We report the outward shift of the neighbours and maximum shift of a host atom of 12 point defects in crystals that contain boron. The values were obtained from PET-OMat-S calculations in UPET 0.3.1.

```
crystal  crystal structure                                                                               defect  mean outward shift of neighbours (Å)  max. shift of a host atom (Å)
Li3BS3                Pnma                                            S vacancy (site 1 of 2), cell of 27 atoms                                 -0.26                           0.38
AlBSbAs                R3m                                                   B-on-Al antisite, cell of 28 atoms                                 -0.25                           0.26
MnB2                P6/mmm                                                         Mn vacancy, cell of 23 atoms                                 -0.04                           0.05
AlB4P5                  Cm                                            B vacancy (site 3 of 4), cell of 29 atoms                                 -0.03                           0.18
TaMnB4                 R3m                 Mn vacancy, +1% biaxial strain in the (0001) plane, cell of 23 atoms                                 -0.03                           0.08
Co23B6               Fm-3m                                     B-on-Co antisite (next to 3 B), cell of 29 atoms                                 -0.01                           0.44
FeCoB2              Pmn2_1                                                  Co-on-Fe antisite, cell of 32 atoms                                 -0.01                           0.04
RhB              NiAs type                                                          B vacancy, cell of 31 atoms                                  0.00                           0.06
B6P                   R-3m                                            B vacancy (next to 6 B), cell of 27 atoms                                  0.04                           0.19
Hf4BC3               Pm-3m                                   Hf vacancy (next to 2 B and 4 C), cell of 31 atoms                                  0.09                           0.12
Mo2BC                 R-3m                                                          B vacancy, cell of 27 atoms                                  0.10                           0.10
Al3BN4               P-42m  Al vacancy (site 2 of 2), +2.4% biaxial strain in the (001) plane, cell of 31 atoms                                  0.18                           0.20
```

Across the table, the outward shift of the neighbours spans from -0.26 Å for the S vacancy in Li3BS3 up to 0.18 Å for the Al vacancy in Al3BN4. No consistent trend connects the outward shift of the neighbours with the maximum shift of a host atom in this table.